### Crystals of space group I2_12_12_1 that contain germanium compared by mean nearest-neighbour distance and lattice parameter b

The table covers 6 crystals of space group I2_12_12_1 that contain germanium. Each row gives mean nearest-neighbour distance and lattice parameter b as calculated with SevenNet-l3i5, using SevenNet.

| crystal | mean nearest-neighbour distance (Å) | b (Å) |
|---|---|---|
| ZnGeSbP | 2.465 | 5.856 |
| ZnGeAsP | 2.404 | 5.644 |
| V2CoNiSiGe | 2.347 | 5.488 |
| ZnGeSeC | 2.132 | 5.150 |
| LaGeNO2 | 2.066 | 5.599 |
| SiGeSnN4 | 1.817 | 7.115 |

I see no clear relation between the mean nearest-neighbour distance and the lattice parameter b in this table. Of all the crystals here, ZnGeSbP comes out with the largest mean nearest-neighbour distance (2.465 Å), while SiGeSnN4 has the smallest (1.817 Å).